### Crystals that contain aluminium: Poisson's ratio, transverse speed of sound, density and Young's modulus

For 8 crystals that contain aluminium, the Poisson's ratio, transverse speed of sound, density and Young's modulus given below were obtained from SevenNet-0 calculations carried out in SevenNet 0.13.0.

| crystal | Poisson's ratio | transverse speed of sound (km/s) | density (g/cm³) | Young's modulus (GPa) |
|---|---|---|---|---|
| AlAuTeSe (R3m) | 0.398 | 1.25 | 6.286 | 28 |
| ScAlCd4O7 (P6_3/mmc) | 0.400 | 2.11 | 5.630 | 70 |
| Ti3Al2Ga (C2/m) | 0.395 | 2.38 | 4.622 | 73 |
| AlIn5P6 (Cm) | 0.289 | 2.61 | 4.288 | 75 |
| GaAl3As4 (Pmm2) | 0.288 | 2.86 | 3.965 | 83 |
| AlGa9In2N12 (Cm) | 0.295 | 3.70 | 5.923 | 210 |
| Al3InO6 (C2/m) | 0.273 | 4.11 | 4.384 | 189 |
| Al2GaF9 (P-3m1) | 0.267 | 4.42 | 3.217 | 159 |

With 210 GPa, AlGa9In2N12 has the highest Young's modulus of all entries, whereas the Young's modulus of AlAuTeSe, 28 GPa, is the lowest. Young's modulus and transverse speed of sound are positively correlated in this set: crystals whose Young's modulus is higher mostly have a higher transverse speed of sound. This does not apply to every pair. AlGa9In2N12 has a higher Young's modulus than Al2GaF9 (210 GPa and 159 GPa) and nevertheless a lower transverse speed of sound (3.70 km/s and 4.42 km/s). Separating the 3 crystals that contain indium from the others gives mean Young's moduli of 158 GPa and 83 GPa, respectively.